This data set lists the elastic constant C13, elastic constant C12 and shear modulus of 10 crystals that contain silicon. All values were calculated with PBEsol in the unnamed code.

\begin{tabular}{lrrrr}
\hline
crystal & structure & C13 (GPa) & C12 (GPa) & shear modulus (GPa) \\
\hline
TiTaSi2 & R-3m & 131.64 & 88.85 & 48.12 \\
BeAl2SiP4 & I-42m & 65.60 & 63.88 & 54.75 \\
Ni2Ir2SiGe & P4mm & 204.73 & 220.57 & 59.70 \\
TiTaSi2 & P4/mmm & 44.50 & 178.57 & 49.67 \\
W2SiB & P-6m2 & 199.69 & 257.01 & 88.19 \\
Cu2HgSiTe4 & I-42m & 47.45 & 46.20 & 22.84 \\
VSiO4 & I4\_1md & 197.19 & 63.87 & 147.56 \\
LaTaSi2O8 & I-4m2 & 128.28 & 52.24 & 71.48 \\
Hf2TiSiO8 & I-4m2 & 145.21 & 93.10 & 78.83 \\
SiGe4 & R-3m & 30.29 & 38.80 & 52.53 \\
\hline
\end{tabular}

There is a broad tendency for a higher shear modulus to go with a higher elastic constant C13. One counter-example is BeAl2SiP4, whose shear modulus of 54.75 GPa is higher than the 48.12 GPa of TiTaSi2 (R-3m). Even so, its elastic constant C13 is lower, at 65.60 GPa compared with 131.64 GPa. The same holds for VSiO4 compared with Ni2Ir2SiGe: although the shear modulus of VSiO4 (147.56 GPa) is higher than that of Ni2Ir2SiGe (59.70 GPa), the elastic constant C13 of VSiO4 is lower, at 197.19 GPa against 204.73 GPa. Of the crystals in the table, 3 contain oxygen. Their mean shear modulus is 99.29 GPa, whereas the others average 53.69 GPa.